### Results for crystals that contain iron: formation energy and maximum atomic spin moment

The values below were calculated, not measured. They cover formation energy and maximum atomic spin moment for 6 crystals that contain iron and were obtained with PBEsol in Quantum ESPRESSO. Unlike the other columns, the mean atomic mass followed directly from the formula.

```json
[
  {"crystal": "Fe4Rh", "structure": "R-3m", "formation energy (eV/atom)": 0.1283, "mean atomic mass (u)": 65, "max. spin moment of an atom (μB)": 2.69},
  {"crystal": "MnFe5Co2NiPt", "structure": "Pm", "formation energy (eV/atom)": 0.0190, "mean atomic mass (u)": 71, "max. spin moment of an atom (μB)": 2.76},
  {"crystal": "Fe3Ni8Ru", "structure": "C2/m", "formation energy (eV/atom)": -0.0215, "mean atomic mass (u)": 62, "max. spin moment of an atom (μB)": 2.82},
  {"crystal": "MnFe3Ni8", "structure": "C2/m", "formation energy (eV/atom)": -0.0463, "mean atomic mass (u)": 58, "max. spin moment of an atom (μB)": 2.81},
  {"crystal": "MnFeNi3Pd3", "structure": "Pmm2", "formation energy (eV/atom)": -0.0840, "mean atomic mass (u)": 76, "max. spin moment of an atom (μB)": 3.56},
  {"crystal": "FeNi2Pt", "structure": "Pmmm", "formation energy (eV/atom)": -0.0929, "mean atomic mass (u)": 92, "max. spin moment of an atom (μB)": 2.87}
]
```

The largest maximum atomic spin moment was found for MnFeNi3Pd3, at 3.56 μB. The smallest maximum atomic spin moment was that of Fe4Rh, at 2.69 μB. A tendency showed between maximum atomic spin moment and formation energy: as one rose, the other mostly fell. The comparison of Fe3Ni8Ru with MnFe3Ni8 ran the other way. With 2.82 μB against 2.81 μB, Fe3Ni8Ru had the larger maximum atomic spin moment, yet its formation energy of -0.0215 eV/atom was higher than the -0.0463 eV/atom of MnFe3Ni8.